**Crystals that contain vanadium: computed mean nearest-neighbour distance and density**

The table below covers 20 crystals that contain vanadium. Its columns give the mean nearest-neighbour distance and density. None of these values was measured. They come from MACE-MPA-0 calculations in MACE. The column for mean atomic mass needs no calculation. The formula gives it directly.

\begin{tabular}{lrrr}
\hline
crystal & mean nearest-neighbour distance (Å) & mean atomic mass (u) & density (g/cm³) \\
\hline
VMnB8 (P2/m) & 1.81 & 19.24 & 4.2 \\
VMn2AlO6 (R3) & 1.94 & 28.38 & 4.5 \\
VZnF5 (C2/c) & 1.96 & 30.19 & 3.8 \\
Ti3VN4 (Pm-3m) & 2.10 & 31.32 & 5.6 \\
VC (WC type) & 2.12 & 31.48 & 5.5 \\
VMnSi2 (P2\_1) & 2.36 & 40.51 & 5.4 \\
K2TaVO6 (P4mm) & 2.04 & 40.61 & 4.4 \\
Sr2VO4 (I4/mmm) & 2.12 & 41.45 & 5.0 \\
TiTaNbVO8 (Pm) & 1.95 & 41.72 & 5.9 \\
V2Si (P6\_3/mmc) & 2.47 & 43.32 & 5.5 \\
V2Co3Si4 (P-3m1) & 2.31 & 43.45 & 5.4 \\
Sr2VSbO6 (P4/mmm) & 2.14 & 44.39 & 5.6 \\
TaVO5 (Pm) & 1.86 & 44.56 & 5.6 \\
ZrVSiC (R3m) & 2.26 & 45.57 & 5.5 \\
MgSc2V2Cd (Cmmm) & 2.79 & 54.75 & 4.6 \\
VNi2 (Immm) & 2.53 & 56.11 & 8.1 \\
Nb2VWC4 (Pmm2) & 2.19 & 58.58 & 9.0 \\
Ta2NbV2C5 (Immm) & 2.16 & 61.67 & 9.8 \\
TiNb2VSe8 (C2/m) & 2.54 & 76.37 & 5.9 \\
LaVGe3 (P6\_3/mmc) & 2.65 & 81.55 & 7.0 \\
\hline
\end{tabular}

MgSc2V2Cd has the largest mean nearest-neighbour distance in the table, at 2.79 Å. VMnB8 has the smallest mean nearest-neighbour distance, at 1.81 Å. In most cases a higher mean atomic mass goes with a larger mean nearest-neighbour distance. Take TaVO5 and VMnSi2. The mean atomic mass of TaVO5 is higher, 44.56 u against 40.51 u. But its mean nearest-neighbour distance is smaller, 1.86 Å against 2.36 Å. Ta2NbV2C5 against V2Si breaks the tendency too. The mean atomic mass is 61.67 u for Ta2NbV2C5 and 43.32 u for V2Si, so Ta2NbV2C5 has the higher mean atomic mass. Even so, Ta2NbV2C5 has the smaller mean nearest-neighbour distance, with 2.16 Å against 2.47 Å.